# Table of volume per atom and formation energy for crystals that contain lead

This table holds the volume per atom and formation energy of 7 crystals that contain lead. The numbers come from LDA calculations run in VASP 6.6.1.

```
crystal,structure,volume per atom (Å³),formation energy (eV/atom)
Sn4Pb4Te3SeS4,I4/mmm,27.4,-0.4014
CdPbSeS,P-6m2,30.9,-0.3224
PbO2,Pa-3,12.6,-1.1778
ZrHf2Pb3O9,P4/mmm,13.7,-2.8550
Pd4Ge2SnPb,Pm,17.4,-0.4580
HfTiPb2O6,P4/mmm,12.7,-2.7691
ScVPb2O6,Amm2,12.9,-2.5137
```

The formation energy is highest for CdPbSeS (−0.3224 eV/atom) and lowest for ZrHf2Pb3O9 (−2.8550 eV/atom). Crystals with a higher formation energy tend to have a larger volume per atom as well. Take PbO2 and ZrHf2Pb3O9. The formation energy of PbO2 is higher (−1.1778 eV/atom vs. −2.8550 eV/atom), but its volume per atom is smaller (12.6 Å³ vs. 13.7 Å³). This goes against the trend. Group the crystals by whether they contain oxygen. The 4 that do have a mean formation energy of −2.3289 eV/atom. Those that do not have a mean of −0.3939 eV/atom.